### Computed mean nearest-neighbour distance and Young's modulus of selected crystals of space group P-3m1 that contain sulfur

This file covers 12 crystals of space group P-3m1 that contain sulfur. Their mean nearest-neighbour distance and Young's modulus are results of calculations with MACE-MPA-0+D3(BJ) in MACE, not measured values.

```
crystal	mean nearest-neighbour distance (Å)	Young's modulus (GPa)
SrCa2S3	2.8639	96.01
WSeS	2.4522	83.17
Hf2Se3S	2.6204	68.80
TiSn4S10	2.5450	65.91
ZrTi2S6	2.4698	63.49
Zr2Hf3S10	2.5461	62.83
Zr3Hf4TiS16	2.5130	62.40
ZrHf4Ti3S16	2.4872	61.41
Zr2SeS3	2.5810	57.60
Sn5Se2S8	2.5957	57.18
In4SeS3	2.5649	54.40
NaLiS2	2.4272	30.58
```

The Young's modulus does not follow the mean nearest-neighbour distance in any evident way within this set. Of the crystals listed, SrCa2S3 has the largest mean nearest-neighbour distance (2.8639 Å) and NaLiS2 the smallest (2.4272 Å).